### Calculated values of change in volume per atom, distance to the site's neighbours and gap between filled and empty levels across point defects in crystals that contain oxygen

This table collects the calculated change in volume per atom, distance to the site's neighbours and gap between filled and empty levels of 6 point defects in crystals that contain oxygen. VASP serves for all calculations, which use r2SCAN.

```
crystal    crystal structure                                                              defect  change in volume (%)  mean distance to neighbours (Å)  gap between filled and empty levels (eV)
AlAgO2              P6_3/mmc                                          In-doped, cell of 32 atoms                 4.205                             2.10                                       1.7
Mg4SiSnO8              F-43m                                          Cd-doped, cell of 28 atoms                 3.308                             2.24                                       2.8
TiGeO4                  Cmmm                                                             12.5% N                 2.267                             1.99                                       1.5
SiGeSn2O8               Imm2                                                            16.7% Bi                 2.314                             2.15                                       0.0
CdO                 wurtzite  In-doped, −1% biaxial strain in the (0001) plane, cell of 36 atoms                 0.056                             2.08                                       0.0
AlInO3                   R32                                                            12.5% Sn                 0.816                             2.13                                       0.0
```

A larger gap between filled and empty levels mostly goes with a larger change in volume per atom in this set. The trend does not hold for Cd-doped Mg4SiSnO8 and In-doped AlAgO2. Although the gap between filled and empty levels of Cd-doped Mg4SiSnO8 is larger (2.8 eV against 1.7 eV), its change in volume per atom is smaller (3.308 % against 4.205 %).